Maximum zone-centre phonon frequency without LO shift and elastic constant C11 of crystals that contain antimony

What we had here were 10 crystals that contain antimony, and for each of them we calculated the maximum zone-centre phonon frequency without LO shift and elastic constant C11 with PET-MAD-S 1.6+D3(BJ), using UPET 0.3.1.

| crystal | max. phonon at Γ, no LO shift (cm⁻¹) | C11 (GPa) |
|---|---|---|
| AlSb (wurtzite) | 332.3 | 92.88 |
| ScSbTeSe2 (R3m) | 257.0 | 87.62 |
| Al2SbAs (P-4m2) | 362.8 | 110.02 |
| MgSbSe3 (R-3) | 263.7 | 84.34 |
| NaHgSb (P6_3/mmc) | 148.1 | 90.81 |
| NaSbF4 (R-3m) | 439.2 | 119.32 |
| Mg2AgSb (Heusler) | 206.8 | 54.70 |
| Ga3In2SbAs4 (I-4m2) | 261.6 | 105.05 |
| Al3GaSbAs3 (R3m) | 381.7 | 116.52 |
| Al2InSb3 (I-4m2) | 327.1 | 86.83 |

Crystals whose maximum zone-centre phonon frequency without LO shift was higher usually had an elastic constant C11 that was higher as well, with some exceptions. MgSbSe3 and NaHgSb were among the cases that broke the trend. With 263.7 cm⁻¹, MgSbSe3 had a maximum zone-centre phonon frequency without LO shift that was higher than the 148.1 cm⁻¹ of NaHgSb, and still its elastic constant C11 of 84.34 GPa was lower than the 90.81 GPa of NaHgSb. We saw the same thing again with Al2InSb3 and Ga3In2SbAs4. Of the two, Al2InSb3 had the higher maximum zone-centre phonon frequency without LO shift (327.1 cm⁻¹ versus 261.6 cm⁻¹), and still it had the lower elastic constant C11, 86.83 GPa versus 105.05 GPa. We grouped together the 3 crystals that contain arsenic. Their elastic constant C11 averaged 110.53 GPa, while the other crystals averaged 88.07 GPa. Looking down the elastic constant C11 column, NaSbF4 came out on top with 119.32 GPa, while Mg2AgSb was at the other end with 54.70 GPa.